### Calculated outward shift of the neighbours and maximum shift of a host atom for point defects in crystals that contain tin

For 7 point defects in crystals that contain tin I calculated the outward shift of the neighbours and maximum shift of a host atom with PET-OMat-S, using UPET 0.3.1. The results are in the table below.

\begin{tabular}{lrrrr}
\hline
crystal & crystal structure & defect & mean outward shift of neighbours (Å) & max. shift of a host atom (Å) \\
\hline
Sn3N4 & P31c & Sn vacancy (site 2 of 2), cell of 27 atoms & 0.155 & 0.593 \\
Si3Ge2SnN8 & Pm & N vacancy (site 1 of 8), cell of 27 atoms & -0.018 & 0.542 \\
Si4SnC5 & I-4m2 & Si-on-C antisite (site 3 of 3), cell of 50 atoms & 0.257 & 0.274 \\
Ni4CuAuSn2 & R-3m & Ni-on-Sn antisite, cell of 32 atoms & -0.068 & 0.264 \\
SnC & wurtzite & Sn vacancy, cell of 35 atoms & 0.169 & 0.186 \\
Si2Ge3Sn & Cm & Si-on-Ge antisite (site 1 of 6), cell of 24 atoms & -0.039 & 0.048 \\
Ti2SnB & P6\_3/mmc & Ti vacancy, cell of 31 atoms & 0.022 & 0.039 \\
\hline
\end{tabular}

Maximum shift of a host atom ranges from 0.039 Å for the Ti vacancy in Ti2SnB up to 0.593 Å for the Sn vacancy in Sn3N4. Between maximum shift of a host atom and outward shift of the neighbours there is no clear pattern in this table.